The table below lists the ionisation energy, band gap and surface energy of 8 films with (110) faces that contain oxygen, all calculated with PBEsol in the unnamed code.

| crystal | crystal structure | film | ionisation energy (eV) | band gap (eV) | surface energy (J/m²) |
|---|---|---|---|---|---|
| Ca3CdO4(110) | P4/mmm | 7.1 Å | 4.21 | 1.9 | 0.71 |
| HfO2(110) | Pca2_1 | 7.2 Å | 5.83 | 3.9 | 1.58 |
| ZnO(110) | P4_2/mnm | 9.8 Å | 5.92 | 1.1 | 1.02 |
| Ca2Ge3O8(110) | C2/m | 15.4 Å | 6.65 | 3.0 | 0.99 |
| ZrTiO4(110) | C2/m | 11.0 Å | 7.10 | 3.3 | 0.75 |
| Mg2V2O7(110) | C2/m | 10.1 Å | 7.47 | 2.8 | 0.62 |
| TiO2(110) | Pbcn | 3.5 Å | 7.67 | 3.2 | 0.70 |
| GeO2(110) | rutile | 15.6 Å | 7.81 | 1.4 | 1.06 |

Of the crystals in the table, HfO2(110) has the largest band gap, 3.9 eV, and ZnO(110) has the smallest, 1.1 eV. We looked for a link between the ionisation energy and the band gap in this table and found none that is clear.